For this exercise we calculated the volume per atom, density, density of states near the Fermi level and formation energy of 11 crystals of space group R32 with PBE, using VASP, and collected the results in the table. Volumes from PBE tend to come out slightly larger than measured, which makes the densities slightly too low.

```
crystal	volume per atom (Å³)	density (g/cm³)	DOS within 0.2 eV of the Fermi level (states/eV per atom)	formation energy (eV/atom)
LiTiC2O6	10.2	2.85	0.34	-1.8388
Zn5Ge	17.1	6.46	0.22	0.0976
Zn5Pb	19.7	7.52	0.27	0.1461
SrHfTi2O6	11.9	6.36	0.39	-2.9294
Ba3Al3SiGe2	28.4	4.33	0.56	-0.4570
Pb5P	28.9	10.21	0.56	0.1757
Zr3Mo3Bi2	19.9	10.20	0.63	0.0566
LiCuRu2O6	10.2	6.02	0.73	-1.0416
Zn5Sn	18.7	6.61	0.26	0.0898
Mg5Au	20.4	4.33	0.31	-0.2058
SrSc2NbO6	13.2	4.62	0.48	-2.8944
```

Crystals with a higher formation energy mostly have a higher density as well, although this is a tendency rather than a strict rule. Ba3Al3SiGe2 and SrHfTi2O6 go against this. The formation energy is higher for Ba3Al3SiGe2 (-0.4570 eV/atom) than for SrHfTi2O6 (-2.9294 eV/atom), whereas the density of Ba3Al3SiGe2, 4.33 g/cm³, is lower than that of SrHfTi2O6, 6.36 g/cm³.